The data set contains 13 crystals that contain oxygen. For each, the formation energy and band gap were calculated with PBE, using VASP 6.6.1.

```
crystal    structure  formation energy (eV/atom)  band gap (eV)
Sc2O3           Ia-3                       -3.56           3.83
SrCaHf2O6     P4/mmm                       -3.32           3.71
Zr2TiSnO8      I-42m                       -2.81           2.11
BaLaInO4        I4mm                       -2.46           2.91
Li6WSiO8          Pm                       -2.35           3.31
ZrSnO4          P2_1                       -2.26           2.92
BaCaMn2O6     P4/mmm                       -2.17           0.00
ScIn3O6        P-3m1                       -1.96           1.10
LiFePO4         Fdd2                       -1.91           0.21
ReWMoO9         P3m1                       -1.88           0.00
PbSbPO6         P312                       -1.58           2.43
LaAgSO         I-4m2                       -1.53           0.35
InBiO2          P4mm                       -1.06           0.29
```

In general, a larger band gap is accompanied by a lower formation energy, with some exceptions. One case that departs from this is PbSbPO6, whose band gap of 2.43 eV exceeds the 0.00 eV of BaCaMn2O6, while its formation energy of -1.58 eV/atom is higher than the -2.17 eV/atom of BaCaMn2O6. A further exception concerns ZrSnO4 and Zr2TiSnO8. ZrSnO4 has the larger band gap (2.92 eV against 2.11 eV), yet its formation energy is higher (-2.26 eV/atom against -2.81 eV/atom). Values of the formation energy lie between -3.56 eV/atom, for Sc2O3, and -1.06 eV/atom, for InBiO2.

Measured band gaps are usually larger than those obtained with PBE.